### Computed substitution energy, distance to the site's neighbours and change in volume per atom of point defects in crystals that contain germanium

The substitution energy, distance to the site's neighbours and change in volume per atom of 16 point defects in crystals that contain germanium, calculated at the PBE level with GPAW, are listed in the table.

| crystal | crystal structure | defect | substitution energy (eV) | mean distance to neighbours (Å) | change in volume (%) |
|---|---|---|---|---|---|
| MgGeN2 | P3m1 | Si-doped, cell of 36 atoms | -1.75 | 1.67 | -1.2 |
| Si2GeC | P3m1 | B-doped, cell of 36 atoms | -1.51 | 2.08 | 0.6 |
| Si3Ge3N8 | Imm2 | S-doped, cell of 28 atoms | 3.49 | 2.26 | 5.0 |
| Si4GeC3 | P-43m | Sn-doped, cell of 32 atoms | 1.48 | 2.28 | 2.5 |
| Si6GeC | R3 | Sb-doped, cell of 32 atoms | 1.11 | 2.47 | 1.0 |
| Ge7Sn | Pmm2 | Ga-doped, cell of 32 atoms | -0.08 | 2.49 | -1.4 |
| ZnGeAs2 | I-42d | Al-doped, cell of 32 atoms | 0.14 | 2.51 | 1.1 |
| CaAl2Ge2 | P-3m1 | Ga-doped, cell of 30 atoms | 0.20 | 2.60 | 0.2 |
| Ge | Pm-3m | Si-doped, cell of 32 atoms | 0.41 | 2.61 | -0.5 |
| SiGe5 | R3 | In-doped, cell of 24 atoms | 0.49 | 2.61 | 2.3 |
| SiGe2Sn | P3m1 | In-doped, cell of 32 atoms | 0.25 | 2.61 | -0.4 |
| CoGe | P2_13 | Si-doped, cell of 32 atoms | -0.65 | 2.63 | -0.8 |
| Co4Si3Ge | R3 | Pt-doped, cell of 32 atoms | 0.48 | 2.65 | 2.0 |
| Ge4Sn | R3m | Sb-doped, cell of 30 atoms | 0.35 | 2.69 | 0.7 |
| Co4SiGe3 | R3 | Sb-doped, cell of 32 atoms | 1.77 | 2.73 | 2.7 |
| Ge2SnTe3 | Cm | Sb-doped, cell of 24 atoms | 0.96 | 3.16 | -1.0 |

The highest substitution energy is found for S-doped Si3Ge3N8 (3.49 eV), the lowest for Si-doped MgGeN2 (-1.75 eV). A broad positive correlation between substitution energy and change in volume per atom is observed, with a higher substitution energy mostly going together with a larger change in volume per atom. One counterexample is found in Sb-doped Ge2SnTe3, whose substitution energy is higher than that of Al-doped ZnGeAs2 (0.96 eV against 0.14 eV) while its change in volume per atom is smaller (-1.0 % against 1.1 %). All defects are neutral. Their energies are given with respect to exchange of atoms with the pure elements.